# Densities of states near the Fermi level for crystals that contain gold

Calculations with PBE+D3(BJ) in Quantum ESPRESSO 7.5 provided the densities of states near the Fermi level for the 8 crystals that contain gold in the following table. The crystal structures were relaxed with PBE before these calculations. The mean atomic mass is not a result of the calculations but follows directly from the formula.

```
crystal,structure,DOS within 0.2 eV of the Fermi level (states/eV per atom),mean atomic mass (u)
K5AuCS,R3m,0.848,55
K5AuSeC,R3m,0.848,60
Mg3Au,P6_3/mmc,0.311,67
Ag3AuCl4,I4/mmm,0.082,83
K2AlAuI6,P4/mmm,0.098,106
InAg2Au,Heusler,0.280,132
LuAuSn,half-Heusler,0.076,164
Au5Sn,R32,0.280,184
```

Across the table, density of states near the Fermi level and mean atomic mass tend to move in opposite directions: where the density of states near the Fermi level is higher, the mean atomic mass is mostly lower. For Au5Sn and Ag3AuCl4, the tendency is reversed. Although Au5Sn has the higher density of states near the Fermi level (0.280 states/eV per atom against 0.082 states/eV per atom), its mean atomic mass of 184 u is higher than that of Ag3AuCl4, 83 u. Split by whether they contain potassium, the crystals give mean values of density of states near the Fermi level of 0.598 states/eV per atom for the 3 that do and 0.206 states/eV per atom for those that do not.